The values in the table were not taken from experiment but calculated with HSE06 in VASP: they gave the mean nearest-neighbour distance and band gap of 9 crystals of space group I-4. The mean atomic mass in the table was not a result of the calculations but followed directly from the formula.

| crystal | mean nearest-neighbour distance (Å) | band gap (eV) | mean atomic mass (u) |
|---|---|---|---|
| BeCu2GeSe4 | 2.30 | 1.6 | 65.58 |
| BeAg2SiS4 | 2.23 | 3.4 | 47.63 |
| Zn2GaPN4 | 1.78 | 3.9 | 35.94 |
| Mg2SiPbP4 | 2.37 | 1.6 | 50.97 |
| GaInCdTe4 | 2.70 | 1.8 | 115.34 |
| MgZnGaAgS4 | 2.35 | 3.0 | 49.44 |
| TlCu2BSe4 | 2.25 | 1.0 | 82.27 |
| Be2SiGeAs4 | 2.28 | 1.3 | 52.30 |
| AlGaCu2Te4 | 2.61 | 1.6 | 91.77 |

Crystals with a larger mean nearest-neighbour distance mostly had a higher mean atomic mass as well, though the tendency was not strict. For Mg2SiPbP4 compared with TlCu2BSe4, the tendency was reversed. The mean nearest-neighbour distance was 2.37 Å against 2.25 Å, while the mean atomic mass was 50.97 u against 82.27 u, so Mg2SiPbP4 had the larger mean nearest-neighbour distance and still the lower mean atomic mass. We also recorded an exception for MgZnGaAgS4 against Be2SiGeAs4. With mean nearest-neighbour distance values of 2.35 Å and 2.28 Å, MgZnGaAgS4 was the one with the larger mean nearest-neighbour distance, but its mean atomic mass (49.44 u) was lower than that of Be2SiGeAs4 (52.30 u).

Calculations of this kind did not show whether all of these crystals can be made, and some of them exist only on paper.